For 7 crystals of two elements we computed the formation energy, density of states near the Fermi level and volume per atom with r2SCAN in GPAW, and the results are collected in the table. The mean atomic mass is included for reference and is simply worked out from the formula of each crystal.

| crystal | formation energy (eV/atom) | mean atomic mass (u) | DOS within 0.2 eV of the Fermi level (states/eV per atom) | volume per atom (Å³) |
|---|---|---|---|---|
| Hg2C (antifluorite) | 1.5557 | 137.73 | 0.29 | 18.22 |
| RuSb4 (P2_1/c) | -0.0393 | 117.62 | 0.31 | 25.33 |
| MgPt (R-3m) | -0.5954 | 109.69 | 0.40 | 16.16 |
| MgPt (CsCl type) | -0.8771 | 109.69 | 0.46 | 15.53 |
| LuPt5 (P6/mmm) | -0.6573 | 191.73 | 0.67 | 17.89 |
| Ru3Si2 (P-6m2) | -0.1154 | 71.88 | 0.94 | 14.65 |
| HfW (CsCl type) | 0.2425 | 181.17 | 1.53 | 18.42 |

If you compare two crystals from the table, the one with the higher mean atomic mass usually also has the larger volume per atom. An example that breaks the trend is LuPt5, which has a higher mean atomic mass than RuSb4 (191.73 u and 117.62 u) but a volume per atom that is smaller (17.89 Å³ and 25.33 Å³).